Here we compare 13 crystals of space group P-6 by their maximum zone-centre phonon frequency without LO shift, elastic constant C13 and Young's modulus. The values are not measured but calculated, with SevenNet-0 in SevenNet 0.13.0.

```json
[
  {"crystal": "Ta5NbN6", "max. phonon at Γ, no LO shift (cm⁻¹)": 606.57, "C13 (GPa)": 242, "Young's modulus (GPa)": 224.06},
  {"crystal": "TaNbN2", "max. phonon at Γ, no LO shift (cm⁻¹)": 595.87, "C13 (GPa)": 231, "Young's modulus (GPa)": 210.76},
  {"crystal": "TaNbC2", "max. phonon at Γ, no LO shift (cm⁻¹)": 736.09, "C13 (GPa)": 230, "Young's modulus (GPa)": 221.53},
  {"crystal": "TiTa2Nb2MoN6", "max. phonon at Γ, no LO shift (cm⁻¹)": 565.71, "C13 (GPa)": 219, "Young's modulus (GPa)": 157.00},
  {"crystal": "TaNbVN3", "max. phonon at Γ, no LO shift (cm⁻¹)": 587.82, "C13 (GPa)": 216, "Young's modulus (GPa)": 154.71},
  {"crystal": "HfTaVN3", "max. phonon at Γ, no LO shift (cm⁻¹)": 574.53, "C13 (GPa)": 204, "Young's modulus (GPa)": 153.16},
  {"crystal": "Ta2Co12P7", "max. phonon at Γ, no LO shift (cm⁻¹)": 408.73, "C13 (GPa)": 196, "Young's modulus (GPa)": 131.67},
  {"crystal": "Hf2Co12P7", "max. phonon at Γ, no LO shift (cm⁻¹)": 401.69, "C13 (GPa)": 186, "Young's modulus (GPa)": 160.88},
  {"crystal": "MgAuPt4", "max. phonon at Γ, no LO shift (cm⁻¹)": 250.37, "C13 (GPa)": 154, "Young's modulus (GPa)": 96.47},
  {"crystal": "Ti3Co3Si2Ge", "max. phonon at Γ, no LO shift (cm⁻¹)": 389.03, "C13 (GPa)": 145, "Young's modulus (GPa)": 139.49},
  {"crystal": "Hf3Ge3N8", "max. phonon at Γ, no LO shift (cm⁻¹)": 806.43, "C13 (GPa)": 96, "Young's modulus (GPa)": 95.59},
  {"crystal": "V3Ga3N8", "max. phonon at Γ, no LO shift (cm⁻¹)": 823.11, "C13 (GPa)": 88, "Young's modulus (GPa)": 63.86},
  {"crystal": "LaSmCl6", "max. phonon at Γ, no LO shift (cm⁻¹)": 240.71, "C13 (GPa)": 30, "Young's modulus (GPa)": 42.95}
]
```

Crystals with a higher Young's modulus mostly have a higher elastic constant C13 as well. The tendency has exceptions. One is Hf2Co12P7, which has a higher Young's modulus than TaNbVN3 (160.88 GPa against 154.71 GPa) but an elastic constant C13 of 186 GPa, lower than the 216 GPa of TaNbVN3. Looking down the column for elastic constant C13, we find the highest value for Ta5NbN6 (242 GPa) and the lowest for LaSmCl6 (30 GPa).